Data set: crystals of three elements and their c-axis lattice thermal conductivity at 300 K and volume per atom

Each row of the table is one of 11 crystals of three elements. The columns give c-axis lattice thermal conductivity at 300 K and volume per atom, calculated with PET-OMat-S and the program UPET.

| crystal | structure | c-axis lattice thermal conductivity at 300 K (W/(m K)) | volume per atom (Å³) |
|---|---|---|---|
| NaInSe2 | R-3m | 1 | 24.971 |
| K4BeAs2 | R-3m | 1 | 35.140 |
| Ca2PI | R-3m | 2 | 30.039 |
| SrSb2O6 | P-31m | 4 | 15.066 |
| CaSiO3 | R-3c | 5 | 14.211 |
| Al2In3As5 | R3m | 9 | 27.079 |
| LaLuO3 | P-6m2 | 11 | 20.011 |
| GaAgO2 | R-3m | 23 | 12.511 |
| Ga8AsN7 | P3m1 | 41 | 12.977 |
| Al6P5N | P31m | 46 | 18.674 |
| ScAlN2 | R3m | 52 | 12.655 |

Split the table into two groups. The 3 crystals that contain nitrogen have a mean c-axis lattice thermal conductivity at 300 K of 46 W/(m K). The others have a mean of 7 W/(m K). Compare any two crystals in the table. In most cases, the one with the higher c-axis lattice thermal conductivity at 300 K has the smaller volume per atom. Al2In3As5 and SrSb2O6 run against this tendency. Although Al2In3As5 has the higher c-axis lattice thermal conductivity at 300 K (9 W/(m K), compared with 4 W/(m K) for SrSb2O6), its volume per atom of 27.079 Å³ is larger than the 15.066 Å³ of SrSb2O6. Likewise, LaLuO3 does not follow the tendency when set beside CaSiO3. Its c-axis lattice thermal conductivity at 300 K of 11 W/(m K) is higher than the 5 W/(m K) of CaSiO3. Its volume per atom of 20.011 Å³ is nevertheless larger than the 14.211 Å³ of CaSiO3.